### Computed maximum atomic spin moment and c-axis product of resistivity and mean free path for a set of crystals that contain titanium

This data set lists the maximum atomic spin moment and c-axis product of resistivity and mean free path of 8 crystals that contain titanium, all calculated with PBEsol in the unnamed code.

```
crystal   structure  max. spin moment of an atom (μB)  c-axis product of resistivity and mean free path (×10⁻¹⁶ Ω m²)
Ti3CN           R3m                             0.057                                                            16.6
TiTaCu2      P4/mmm                             0.227                                                            13.2
Ti2AlAg      I4/mmm                             0.235                                                            11.7
TiAlNiAg       P4mm                             0.256                                                            13.7
TiAlRu         I4mm                             0.367                                                            14.2
Ti3Ni2        P-3m1                             0.511                                                            10.7
TiAlCoIr       P4mm                             0.694                                                            12.7
TiAg       I4_1/amd                             1.043                                                             9.3
```

Of all entries, Ti3CN has the largest c-axis product of resistivity and mean free path, at 16.6 ×10⁻¹⁶ Ω m², while TiAg has the smallest c-axis product of resistivity and mean free path, at 9.3 ×10⁻¹⁶ Ω m². Across the table, crystals with a larger c-axis product of resistivity and mean free path tend to have a smaller maximum atomic spin moment, although the trend is not strict. An example that runs the other way is TiAlRu, whose c-axis product of resistivity and mean free path of 14.2 ×10⁻¹⁶ Ω m² is larger than the 13.2 ×10⁻¹⁶ Ω m² of TiTaCu2, while its maximum atomic spin moment, 0.367 μB, is larger than the 0.227 μB found for TiTaCu2. Averaged over the 3 crystals that contain silver, the c-axis product of resistivity and mean free path is 11.6 ×10⁻¹⁶ Ω m². For the remaining crystals the mean is 13.5 ×10⁻¹⁶ Ω m².